Using Quantum ESPRESSO 7.5 with PBEsol, defect formation energy and density of states near the Fermi level were computed for 14 titanium vacancies, and these values make up the table below.

| crystal | crystal structure | defect | defect formation energy (eV) | DOS within 0.4 eV of the Fermi level (states/eV per atom) |
|---|---|---|---|---|
| Ti2CN | P-3m1 | Ti vacancy (next to 3 C and 3 N), cell of 47 atoms | 6.602 | 0.29 |
| TiTaNbC3 | I4mm | Ti vacancy, cell of 29 atoms | 6.323 | 0.28 |
| TiCrC2 | R-3m | Ti vacancy, cell of 27 atoms | 5.733 | 0.49 |
| TiMoN2 | Pmm2 | Ti vacancy, cell of 31 atoms | 5.370 | 0.27 |
| Ti3CN2 | P-3m1 | Ti vacancy (next to 6 N), cell of 23 atoms | 4.473 | 0.24 |
| Ti4Si7Ge | C2 | Ti vacancy (site 3 of 3), cell of 23 atoms | 4.063 | 0.45 |
| Ti2AlN | Cmcm | Ti vacancy, −0.5% biaxial strain in the (10-10) plane, cell of 31 atoms | 3.849 | 0.44 |
| HfTiN | Cmmm | Ti vacancy, cell of 23 atoms | 3.724 | 0.56 |
| HfTi5N6 | P-3m1 | Ti vacancy (site 3 of 3), cell of 47 atoms | 3.709 | 0.36 |
| HfTi2N3 | P-3m1 | Ti vacancy, cell of 23 atoms | 3.681 | 0.33 |
| Ti3NbSi4 | Pmmm | Ti vacancy (site 3 of 3), −1.2% biaxial strain in the (001) plane, cell of 31 atoms | 1.847 | 0.60 |
| Ti5V3Si8 | Cmmm | Ti vacancy (site 1 of 3), cell of 31 atoms | 1.690 | 0.70 |
| Ti2Ni | antifluorite | Ti vacancy, cell of 23 atoms | 1.459 | 1.52 |
| TiO | C2/m | Ti vacancy (site 2 of 3), cell of 29 atoms | -3.220 | 0.47 |

As a rule, though not without exceptions, a higher defect formation energy goes with a lower density of states near the Fermi level in this table. The Ti vacancy in TiCrC2 runs against this trend. Its defect formation energy is higher than that of the Ti vacancy in HfTi2N3 (5.733 eV against 3.681 eV), yet its density of states near the Fermi level is higher (0.49 states/eV per atom against 0.33 states/eV per atom). Averaged over the 7 crystals that contain nitrogen, the density of states near the Fermi level comes to 0.36 states/eV per atom, compared with 0.64 states/eV per atom for the rest. Defect energies are given for neutral defects, with atoms exchanged with the pure elements.